Using PBEsol in VASP, we calculated the effective electron mass, band gap and effective hole mass of 16 crystals of three elements, which the table below summarizes. Band gaps calculated with PBEsol are usually smaller than measured ones.

```
crystal           electron mass (mₑ)  band gap (eV)  hole mass (mₑ)
In3AsP2 (Cmc2_1)               0.027           0.31           0.078
Ga2GeSe (I-42d)                0.024           0.33           0.065
Mg6BiAs3 (Cm)                  0.059           0.38           0.277
Sr3SnTe4 (Pm-3m)               0.114           0.68           0.087
Ag2SeBr6 (Fm-3m)               0.236           0.73           0.897
Y2Se2S (P-6m2)                 0.855           0.77           0.277
Zn4TeSe3 (P-43m)               0.088           0.99           0.196
MgZn5O6 (P31m)                 0.188           1.09           0.577
InAlN2 (P-3m1)                 0.184           1.10           0.938
MgHfSe3 (R-3)                  0.782           1.14           0.347
MnSe2O6 (P2_1/c)               1.690           1.27           3.195
NbInO4 (Cmmm)                  0.623           2.03           1.919
Na2Si2Se5 (Cmcm)               0.260           2.43           0.901
Al2TeS2 (I4_1md)               0.367           2.56           1.724
KTlBr2 (P-3m1)                 0.374           3.06           1.049
PbSO3 (P2_1/m)                 0.683           3.27           2.676
```

The effective electron mass mostly increases together with the effective hole mass. Compared with Y2Se2S, InAlN2 has a larger effective hole mass (0.938 mₑ against 0.277 mₑ) but a smaller effective electron mass (0.184 mₑ against 0.855 mₑ), contrary to the trend. Of the crystals in the table, MnSe2O6 has the largest effective electron mass (1.690 mₑ) and Ga2GeSe the smallest effective electron mass (0.024 mₑ).